# Crystals of space group P-6m2: density of states near the Fermi level and volume per atom

For 6 crystals of space group P-6m2 we calculated the density of states near the Fermi level and volume per atom with LDA in SIESTA, and the table collects those values. You get the mean atomic mass straight from the formula, so it isn't a calculated result.

```
crystal  DOS within 0.2 eV of the Fermi level (states/eV per atom)  volume per atom (Å³)  mean atomic mass (u)
CdPbTe2                                                       0.12                 36.73                 143.7
Zr2CN                                                         0.22                 12.13                  52.1
LiCd7                                                         0.24                 19.00                  99.2
CuAgN                                                         0.39                 12.87                  61.8
LiIn7                                                         0.40                 23.54                 101.3
TaWTe4                                                        0.54                 24.96                 145.9
```

There's a tendency here. Where the volume per atom is larger, the mean atomic mass is usually higher as well. Not every crystal fits, though. CdPbTe2 has a volume per atom of 36.73 Å³ against 24.96 Å³ for TaWTe4, but its mean atomic mass, at 143.7 u, is lower than the 145.9 u of TaWTe4. For volume per atom, the two ends are CdPbTe2 at 36.73 Å³ and Zr2CN at 12.13 Å³.